**Computed values for crystals that contain oxygen: minimum direct gap, volume per atom and density**

The table below lists the calculated minimum direct gap, volume per atom and density of 7 crystals that contain oxygen, obtained with LAK in VASP.

| crystal | minimum direct gap (eV) | volume per atom (Å³) | density (g/cm³) |
|---|---|---|---|
| ThO2 (fluorite) | 5.03 | 15.1 | 9.71 |
| PbSb2O6 (P-31m) | 3.23 | 15.0 | 6.73 |
| Ba2TiSnO6 (Amm2) | 3.28 | 13.9 | 6.40 |
| La2MgO4 (I4/mmm) | 3.08 | 13.9 | 6.26 |
| YTaGe2O8 (I-4m2) | 4.43 | 12.1 | 6.20 |
| Zn2SeO (P-4m2) | 1.13 | 17.1 | 5.47 |
| TiSi3O8 (C2/m) | 2.34 | 8.5 | 4.22 |

At one end of the range sits ThO2, with a density of 9.71 g/cm³. At the other end is TiSi3O8, with 4.22 g/cm³. There is a general trend for the minimum direct gap to be larger where the density is higher. Not every crystal follows this pattern. Compare PbSb2O6 and YTaGe2O8, whose density values are 6.73 g/cm³ and 6.20 g/cm³, respectively. Although the density of PbSb2O6 is higher, its minimum direct gap (3.23 eV) is smaller than that of YTaGe2O8 (4.43 eV).